This screening covered 14 crystals that contain selenium. Their band gaps were computed with PBE0 in the unnamed code and are collected in the table. All calculations start from structures previously relaxed with PBEsol. Unlike the other columns, the mean atomic mass comes from the formula alone, not from the calculations.

```
crystal      structure  band gap (eV)  mean atomic mass (u)
W3SeO12           Pmm2            2.9                  51.4
Mg5TeSe4         I-4m2            3.5                  56.5
Zn3SeS2             Cm            3.6                  56.5
VAlSe4             I-4            1.8                  65.6
Zn5HgSe2S4          Cm            3.1                  67.8
Cu2Se            Pn-3m            3.7                  68.7
Zn5TeSe4         I-4m2            2.8                  77.0
MnCdSe2             Cm            2.9                  81.3
In2SeS          Pmn2_1            1.9                  85.2
Zn3Hg3Se2S4         P1            1.9                  90.3
CeYAg2Se4         C2/m            3.0                  95.1
Hg3SeS2             Cm            0.8                 124.1
Pb2SeS            R-3m            1.2                 131.4
Pb6TeSe5         P-6m2            1.7                 147.1
```

Cu2Se has the largest band gap in the set, at 3.7 eV, while the smallest band gap belongs to Hg3SeS2, at 0.8 eV. On the whole, the higher the mean atomic mass, the smaller the band gap. CeYAg2Se4 goes against the trend when set beside VAlSe4. Its mean atomic mass is higher, 95.1 u against 65.6 u, while its band gap is larger, 3.0 eV against 1.8 eV.